Calculated change in volume per atom, substitution energy and maximum gap near the Fermi level for aluminium-doped crystals

I ran r2SCAN calculations in the unnamed plane-wave code for 9 aluminium-doped crystals. The table gives their change in volume per atom, substitution energy and maximum gap near the Fermi level.

| crystal | crystal structure | defect | change in volume (%) | substitution energy (eV) | max. gap near the Fermi level (eV) |
|---|---|---|---|---|---|
| Cd2SnO4 | Pbam | Al-doped, cell of 28 atoms | -2.79 | -1.0 | 1.2 |
| Si3As4 | P31c | Al-doped, cell of 28 atoms | 0.54 | -0.8 | 0.4 |
| Ga2SbAs | P-4m2 | Al-doped, cell of 32 atoms | 0.06 | -0.2 | 0.3 |
| GaAgO2 | R-3m | Al-doped, cell of 52 atoms | -0.62 | -3.0 | 1.2 |
| Mg3Zn2O5 | R-3m | Al-doped, cell of 40 atoms | 0.69 | -1.2 | 3.0 |
| ScGa2InO6 | R3 | Al-doped, cell of 40 atoms | -1.85 | 1.7 | 3.5 |
| CdP2 | Pna2_1 | Al-doped, cell of 24 atoms | -1.72 | 0.5 | 1.4 |
| SiGe3O8 | C2/m | Al-doped, cell of 48 atoms | 1.03 | 1.0 | 3.3 |
| Cs2PtI6 | Fm-3m | Al-doped, cell of 36 atoms | -0.57 | -1.3 | 0.7 |

For change in volume per atom, Al-doped SiGe3O8 is at the top with 1.03 %. Al-doped Cd2SnO4 is at the bottom with -2.79 %. I see no clear relation between maximum gap near the Fermi level and change in volume per atom in this table. Each defect is neutral. Its energy is for atoms exchanged with the pure elements.